We calculated the densities of 13 crystals that contain bromine with PET-MAD-S 1.6+D3(BJ). The calculations were run in UPET, and the results are collected in the table below. The mean atomic mass is not a result of the calculations. It follows directly from the chemical formula.

```
crystal     structure  mean atomic mass (u)  density (g/cm³)
ZrBr4            P2/c                  82.2              4.3
Li2BrCl        P4/mmm                  32.3              3.0
Au2BrCl         I-4m2                 127.3              8.1
KBrO3             R3m                  33.4              3.3
TiBrN            Pmmn                  47.3              4.3
BaBr2        fluorite                  99.0              4.4
AuBr         P4_2/ncm                 138.4              8.4
CdBr2          P6_3mc                  90.7              5.3
HC4BrN            P-1                  20.4              2.5
BiBr             C2/m                 144.4              6.8
LiAg2BrCl2       P3m1                  62.2              5.0
CsRbBr2        P4/mmm                  94.5              4.3
Sr2IBrCl2         R3m                  75.5              3.7
```

As a rule, crystals with a higher mean atomic mass also have a higher density, though the tendency is not strict. Compare CsRbBr2 with LiAg2BrCl2: the mean atomic mass of CsRbBr2 is higher (94.5 u against 62.2 u), while its density is lower (4.3 g/cm³ against 5.0 g/cm³). This runs against the tendency.

For CsRbBr2, the heavier atoms would by themselves give a higher density than for LiAg2BrCl2. Its atoms, however, take up more room (36.7 Å³ per atom against 20.5 Å³), and this is what makes CsRbBr2 the less dense of the two. Of the crystals listed, AuBr has the highest density, at 8.4 g/cm³, and HC4BrN has the lowest density, at 2.5 g/cm³.

The calculations say nothing about whether each of these crystals can actually be made, and some of them exist only on paper.